Point defects in crystals that contain aluminium: calculated maximum shift of a host atom and outward shift of the neighbours

This table collects the calculated maximum shift of a host atom and outward shift of the neighbours of 15 point defects in crystals that contain aluminium. UPET 0.3.1 serves for all calculations, which use PET-OMat-S.

| crystal | crystal structure | defect | max. shift of a host atom (Å) | mean outward shift of neighbours (Å) |
|---|---|---|---|---|
| AlGa2As2P | P3m1 | Ga-on-As antisite (next to 4 Ga), cell of 24 atoms | 0.057 | 0.0 |
| Al2Cu | CdI2 type | Cu vacancy, cell of 26 atoms | 0.059 | 0.0 |
| Al5Co2Cu2Pt | P4mm | Co vacancy (site 2 of 2), cell of 39 atoms | 0.071 | -0.1 |
| AlMo4P2C | P-3m1 | Mo vacancy (next to 3 C), cell of 31 atoms | 0.087 | -0.1 |
| Sc2AlN3 | Immm | N vacancy (site 2 of 2), cell of 29 atoms | 0.102 | 0.1 |
| InAlN2 | R-3m | In-on-Al antisite, cell of 28 atoms | 0.138 | 0.1 |
| Ga3AlN4 | P-43m | Ga vacancy, cell of 31 atoms | 0.193 | 0.2 |
| CaAl2 | cubic Laves | Ca vacancy, cell of 23 atoms | 0.226 | 0.0 |
| Al4CdP4Se | R3m | P vacancy (site 3 of 4), cell of 39 atoms | 0.237 | -0.1 |
| Al3Ga3As4P2 | P3m1 | Ga vacancy (site 2 of 3), cell of 35 atoms | 0.249 | -0.2 |
| AlGa2Sb3 | P3m1 | Ga vacancy (site 2 of 2), cell of 23 atoms | 0.373 | -0.2 |
| Al2Ga2InAs5 | R3m | As vacancy (next to 1 Al and 3 In), cell of 29 atoms | 0.409 | -0.3 |
| Al3Ga3SbAs5 | P3m1 | Ga vacancy (next to 3 As and 1 Sb), cell of 47 atoms | 0.477 | -0.3 |
| AlInSbN | P3m1 | Sb vacancy, cell of 35 atoms | 0.498 | -0.4 |
| Al2Ga5As7 | R3m | As vacancy (site 2 of 7), cell of 41 atoms | 0.736 | -0.1 |

The largest maximum shift of a host atom belongs to the As vacancy in Al2Ga5As7 (0.736 Å) and the smallest maximum shift of a host atom to the Ga-on-As antisite in AlGa2As2P (0.057 Å). The outward shift of the neighbours and the maximum shift of a host atom run in opposite directions: where the outward shift of the neighbours is larger, the maximum shift of a host atom is usually smaller.

The Ga vacancy in Ga3AlN4 and the Ga-on-As antisite in AlGa2As2P illustrate a departure: the outward shift of the neighbours is 0.2 Å for the Ga vacancy in Ga3AlN4 and 0.0 Å for the Ga-on-As antisite in AlGa2As2P, but the maximum shift of a host atom of the Ga vacancy in Ga3AlN4 (0.193 Å) is larger than that of the Ga-on-As antisite in AlGa2As2P (0.057 Å). The 3 crystals that contain antimony have a mean maximum shift of a host atom of 0.449 Å, and the remaining ones a mean maximum shift of a host atom of 0.214 Å.